Ionisation energy, mean nearest-neighbour distance and band gap of films that contain chlorine

Below are ionisation energy, mean nearest-neighbour distance and band gap for 11 films that contain chlorine. Every value is a calculated result. The calculations used r2SCAN and were run in the unnamed code.

| crystal | crystal structure | film | ionisation energy (eV) | mean nearest-neighbour distance (Å) | band gap (eV) |
|---|---|---|---|---|---|
| Ca2BrCl3(11-20) | P-6m2 | 4.7 Å | 7.0 | 2.68 | 5.39 |
| Rb2K3Cl5(110) | – | 11 Å, Rb at the surface | 5.8 | 3.14 | 5.06 |
| SrCl2(100) | Pnnm | 13.2 Å | 7.8 | 2.86 | 5.71 |
| AgCl(001) | rock salt | 16.6 Å | 5.7 | 2.75 | 1.57 |
| BaSrBiCl(110) | P4/mmm | 6.6 Å | 3.4 | 3.25 | 1.05 |
| Na4MgTe2Cl2(100) | I4/mmm | 11.8 Å | 4.5 | 2.74 | 2.13 |
| NaLiCl2(11-20) | R-3m | 5.6 Å | 6.5 | 2.54 | 5.13 |
| LaClO(100) | P4/nmm | 6.2 Å | 5.6 | 2.56 | 4.38 |
| GaCl2(001) | Pnna | 14.2 Å | 7.4 | 2.31 | 4.34 |
| Cs2TeCl6(111) | Fm-3m | 6.0 Å | 6.2 | 2.79 | 3.04 |
| CaClF(11-20) | P6_3/mmc | 5.9 Å | 6.9 | 2.38 | 5.70 |

Of all crystals in the table, SrCl2(100) has the largest band gap, with 5.71 eV. BaSrBiCl(110) has the smallest, with 1.05 eV. Crystals with a larger band gap mostly have a higher ionisation energy as well. NaLiCl2(11-20) and GaCl2(001) are an example of an exception. Although the band gap of NaLiCl2(11-20) is larger, at 5.13 eV against 4.34 eV, its ionisation energy is lower, at 6.5 eV against 7.4 eV. The comparison of LaClO(100) with Cs2TeCl6(111) gives another exception. LaClO(100) reaches the larger band gap of the two, with 4.38 eV for LaClO(100) and 3.04 eV for Cs2TeCl6(111). For ionisation energy, the value of LaClO(100) is lower, with 5.6 eV for LaClO(100) and 6.2 eV for Cs2TeCl6(111). The band gap is almost equal for LaClO(100) (4.38 eV) and GaCl2(001) (4.34 eV). The ionisation energy, however, is 5.6 eV for the first and 7.4 eV for the second.